Minimum direct gap, density and lattice parameter a of crystals of space group P3m1

The following table gives calculated minimum direct gap, density and lattice parameter a for 10 crystals of space group P3m1. The calculations used LDA and were carried out with ABINIT. Mean atomic masses are derived from the formulas and do not depend on the calculations.

<table>
<tr><th>crystal</th><th>mean atomic mass (u)</th><th>minimum direct gap (eV)</th><th>density (g/cm³)</th><th>a (Å)</th></tr>
<tr><td>Al3BN4</td><td>18.47</td><td>4.73</td><td>3.4</td><td>2.9627</td></tr>
<tr><td>B3AsP2</td><td>28.22</td><td>2.64</td><td>3.9</td><td>3.2315</td></tr>
<tr><td>Al3AsP2</td><td>36.30</td><td>2.40</td><td>2.9</td><td>3.8833</td></tr>
<tr><td>AlInB2N4</td><td>27.43</td><td>1.01</td><td>5.1</td><td>2.9087</td></tr>
<tr><td>ScGa5N6</td><td>39.80</td><td>2.30</td><td>5.8</td><td>3.1946</td></tr>
<tr><td>Al2InN3</td><td>35.13</td><td>1.35</td><td>5.0</td><td>3.1968</td></tr>
<tr><td>In3AsP2</td><td>80.22</td><td>0.17</td><td>5.2</td><td>4.1635</td></tr>
<tr><td>InAlN2</td><td>42.45</td><td>1.14</td><td>5.6</td><td>3.2735</td></tr>
<tr><td>Ga3AsP2</td><td>57.67</td><td>1.27</td><td>4.7</td><td>3.8597</td></tr>
<tr><td>Mg2IBr3</td><td>69.20</td><td>2.82</td><td>4.3</td><td>3.8573</td></tr>
</table>

Of the crystals listed, Al3BN4 has the largest minimum direct gap (4.73 eV) and In3AsP2 the smallest (0.17 eV). Across the table, the minimum direct gap mostly falls as the density rises, though not in every case. ScGa5N6 and AlInB2N4 run against the tendency: with a density of 5.8 g/cm³ against 5.1 g/cm³, ScGa5N6 has the higher density, whereas its minimum direct gap, 2.30 eV against 1.01 eV, is larger. A further exception concerns Mg2IBr3 and Al3AsP2. Mg2IBr3 has the higher density (4.3 g/cm³ against 2.9 g/cm³), yet its minimum direct gap is larger (2.82 eV against 2.40 eV). The series B3AsP2 2.64 eV, Al3AsP2 2.40 eV, Ga3AsP2 1.27 eV, In3AsP2 0.17 eV shows the minimum direct gap decreasing with each substitution further down the group. Averaged over the 4 crystals that contain indium, the minimum direct gap is 0.92 eV, while the remaining crystals average 2.69 eV.